## Calculated minimum direct gap, transverse speed of sound and bulk modulus of crystals that contain indium

Calculations with PBE in VASP were made for 12 crystals that contain indium, and the minimum direct gap, transverse speed of sound and bulk modulus obtained from them are listed below.

```
crystal     structure  minimum direct gap (eV)  transverse speed of sound (km/s)  bulk modulus (GPa)
NbInPb2O6        Amm2                     2.82                               1.7                75.4
AlIn2N3         P-3m1                     0.95                               3.8               184.1
Al2InP3        Cmc2_1                     1.88                               3.5                74.8
Y2Sc2InN5      I4/mmm                     0.33                               4.6               165.6
LiInS2          I-42d                     2.17                               2.3                37.1
InBSbP           P3m1                     0.41                               2.9                69.6
Al2InAs3       Cmc2_1                     0.99                               2.8                60.8
InAlSb2           R3m                     0.18                               2.2                42.0
Al3InAs4        P-43m                     1.15                               2.9                62.4
Al2InN3        Cmc2_1                     2.16                               4.5               168.7
GaIn3O6           R-3                     1.21                               3.0               122.8
Sc3AlIn2N6       C2/m                     1.83                               4.4               185.7
```

As a tendency, the bulk modulus increased along with the transverse speed of sound across the table. This did not hold for Al2InAs3 and NbInPb2O6. The transverse speed of sound of Al2InAs3 was higher (2.8 km/s against 1.7 km/s), while its bulk modulus was lower (60.8 GPa against 75.4 GPa). The comparison of Y2Sc2InN5 with AlIn2N3 gave one more exception. In spite of the higher transverse speed of sound of Y2Sc2InN5, 4.6 km/s compared with 3.8 km/s, its bulk modulus of 165.6 GPa was lower than the 184.1 GPa of AlIn2N3.